### A table of surface energy and density of states near the Fermi level for films that contain cobalt

Below are 12 films that contain cobalt. For each one the table gives the surface energy and density of states near the Fermi level, as calculated with PBEsol in VASP.

```
crystal          crystal structure   film  surface energy (J/m²)  DOS within 0.2 eV of the Fermi level (states/eV per atom)
CoNi2(100)                    C2/m  6.0 Å                    2.5                                                        1.5
FeCo(11-20)                WC type  4.8 Å                    2.7                                                        1.1
Nb4CoSi(101)                P4/mcc  7.7 Å                    2.7                                                        1.1
ZrHfCo4Si4(010)               C2/m  3.7 Å                    2.6                                                        0.9
MnCoSi(001)                   Pnma  6.8 Å                    2.7                                                        0.9
Al3CoNi(010)                  Imm2  5.5 Å                    2.0                                                        0.8
CoPtSiGe(100)                 P2_1  4.8 Å                    0.9                                                        0.8
MnCo2Si(110)               Heusler  7.9 Å                    2.5                                                        0.7
Mn2GaCo(110)                 F-43m  4.0 Å                    2.4                                                        0.7
CoSi2(110)                fluorite  3.8 Å                    1.9                                                        0.6
CoAgSi4(11-20)                R-3m  3.8 Å                    1.3                                                        0.6
CoNiSi4(100)                P4/nmm  3.8 Å                    1.7                                                        0.5
```

A higher density of states near the Fermi level mostly comes with a higher surface energy in this table, though not in every case. Exceptions exist. Take CoNi2(100): its density of states near the Fermi level, 1.5 states/eV per atom, is higher than that of MnCoSi(001), 0.9 states/eV per atom. Yet its surface energy, 2.5 J/m², is lower than that of MnCoSi(001), 2.7 J/m². CoPtSiGe(100) also breaks the pattern relative to CoSi2(110). With 0.8 states/eV per atom, its density of states near the Fermi level is higher than the 0.6 states/eV per atom of CoSi2(110), while its surface energy is lower, at 0.9 J/m² compared with 1.9 J/m².